For this table we took 8 crystals with the cubic perovskite structure and ran r2SCAN calculations in VASP to get their lattice parameter a, bulk modulus and net spin moment per atom.

```
crystal  a (Å)  bulk modulus (GPa)  net moment per atom (μB)
KFeF3    4.089               84.45                     0.800
KCoF3    4.034               93.98                     0.600
NiHgF3   4.019               99.78                     0.496
SrFeO3   3.834              157.33                     0.784
BaFeO3   3.941              160.10                     0.799
BaRuO3   4.026              174.15                     0.452
BaCrO3   3.921              180.07                     0.400
GdGaO3   3.818              209.53                     1.400
```

Here lattice parameter a did not follow net spin moment per atom in either direction in any clear way. The largest net spin moment per atom in the table belonged to GdGaO3 (1.400 μB), and the smallest net spin moment per atom belonged to BaCrO3 (0.400 μB).